Using VASP 6.6.1 with mBJ, we calculated the minimum direct gaps of 15 crystals that contain zirconium, and the results are collected in the table. Geometries come from an earlier relaxation with PBEsol. The mean atomic mass needs no calculation beyond the formula itself.

\begin{tabular}{lrrr}
\hline
crystal & structure & minimum direct gap (eV) & mean atomic mass (u) \\
\hline
ZrHf3S8 & P-42m & 1.65 & 74 \\
CeZr3O8 & Amm2 & 2.26 & 45 \\
Sr2ZrPbO6 & P4/m & 2.39 & 57 \\
ZrSiO4 & Pmmm & 2.69 & 31 \\
Sr2ZrTiO6 & P4mm & 3.33 & 41 \\
BaZrAl2O6 & R32 & 3.79 & 38 \\
Ba2ZrO4 & I4/mmm & 4.18 & 61 \\
ZrHf2SnO8 & P-4m2 & 4.30 & 58 \\
Mg2ZrTiO6 & R3 & 4.36 & 28 \\
BaSrZr2O6 & P4/mmm & 4.60 & 50 \\
ZrGeO4 & P2/c & 4.85 & 38 \\
ZrHfO4 & P2\_1 & 4.95 & 56 \\
Li2ZrO3 & C2/c & 4.99 & 26 \\
ZrHf2Si3O12 & P1 & 6.02 & 40 \\
ZrHf2O6 & C222 & 6.43 & 60 \\
\hline
\end{tabular}

ZrHf2O6 has the largest minimum direct gap in the table, at 6.43 eV, and ZrHf3S8 the smallest, at 1.65 eV. Comparing mean atomic mass with minimum direct gap across the entries reveals no clear pattern.